# Oxygen interstitials: defect formation energy and maximum shift of a host atom

The following table contains calculated defect formation energy and maximum shift of a host atom for 9 oxygen interstitials. The calculations used MACE-MPA-0 as implemented in MACE 0.3.16.

```json
[
  {"crystal": "Zr3Ag", "crystal structure": "Cu3Au type", "defect": "O interstitial, cell of 33 atoms", "defect formation energy (eV)": -5.172, "max. shift of a host atom (Å)": 0.1},
  {"crystal": "Ta", "crystal structure": "bcc", "defect": "O interstitial, cell of 33 atoms", "defect formation energy (eV)": -2.721, "max. shift of a host atom (Å)": 0.4},
  {"crystal": "AuSn4", "crystal structure": "C2/c", "defect": "O interstitial, cell of 31 atoms", "defect formation energy (eV)": -1.954, "max. shift of a host atom (Å)": 0.4},
  {"crystal": "Al3Pd2", "crystal structure": "P-3m1", "defect": "O interstitial, cell of 31 atoms", "defect formation energy (eV)": -1.829, "max. shift of a host atom (Å)": 0.3},
  {"crystal": "Ga2InAs2N", "crystal structure": "P3m1", "defect": "O interstitial, cell of 25 atoms", "defect formation energy (eV)": -1.075, "max. shift of a host atom (Å)": 0.5},
  {"crystal": "ZrTiN2", "crystal structure": "P-6m2", "defect": "O interstitial, cell of 37 atoms", "defect formation energy (eV)": 0.120, "max. shift of a host atom (Å)": 0.3},
  {"crystal": "Ge2N2O", "crystal structure": "Cmc2_1", "defect": "O interstitial, cell of 31 atoms", "defect formation energy (eV)": 0.848, "max. shift of a host atom (Å)": 0.5},
  {"crystal": "MgZnO2", "crystal structure": "P-4m2", "defect": "O interstitial, cell of 33 atoms", "defect formation energy (eV)": 1.212, "max. shift of a host atom (Å)": 0.8},
  {"crystal": "ZnAl2O4", "crystal structure": "spinel", "defect": "O interstitial, cell of 29 atoms", "defect formation energy (eV)": 2.771, "max. shift of a host atom (Å)": 0.7}
]
```

The O interstitial in ZnAl2O4 has the highest defect formation energy in the table, 2.771 eV. The lowest value, −5.172 eV, belongs to the O interstitial in Zr3Ag. Crystals with a higher defect formation energy generally have a larger maximum shift of a host atom as well. Although the O interstitial in Al3Pd2 has a higher defect formation energy than the O interstitial in Ta (−1.829 eV and −2.721 eV), its maximum shift of a host atom of 0.3 Å is smaller than the 0.4 Å of the O interstitial in Ta. The 3 crystals that contain oxygen have a mean defect formation energy of 1.610 eV, the others a mean of −2.105 eV. Only neutral defects are treated, and the energies assume that atoms are exchanged with the pure elements.